The table lists the maximum atomic spin moment, surface energy and band gap of 6 films that contain oxygen. All values were calculated with r2SCAN in GPAW.

\begin{tabular}{lrrrrr}
\hline
crystal & crystal structure & film & max. spin moment of an atom (μB) & surface energy (J/m²) & band gap (eV) \\
\hline
NaCoO2(11-20) & R-3m & 7.2 Å & 3.0 & 1.94 & 0.41 \\
YCrO3(001) & Pnma & 10.4 Å & 2.7 & 1.79 & 1.36 \\
NbVO4(100) & P-42\_1m & 9.4 Å & 1.8 & 1.04 & 0.58 \\
NbCrO4(100) & I-4m2 & 7.7 Å & 2.7 & 0.84 & 1.28 \\
TiNbO4(100) & I-4m2 & 7.8 Å & 0.3 & 0.78 & 0.00 \\
VO2(100) & P4\_2/mnm & 9.1 Å & 1.4 & 0.70 & 0.00 \\
\hline
\end{tabular}

A trend links the two properties. When the maximum atomic spin moment is larger, the surface energy is usually higher as well. An exception is NbCrO4(100). Its maximum atomic spin moment of 2.7 μB is larger than the 1.8 μB of NbVO4(100). Its surface energy of 0.84 J/m² is lower than the 1.04 J/m² of NbVO4(100).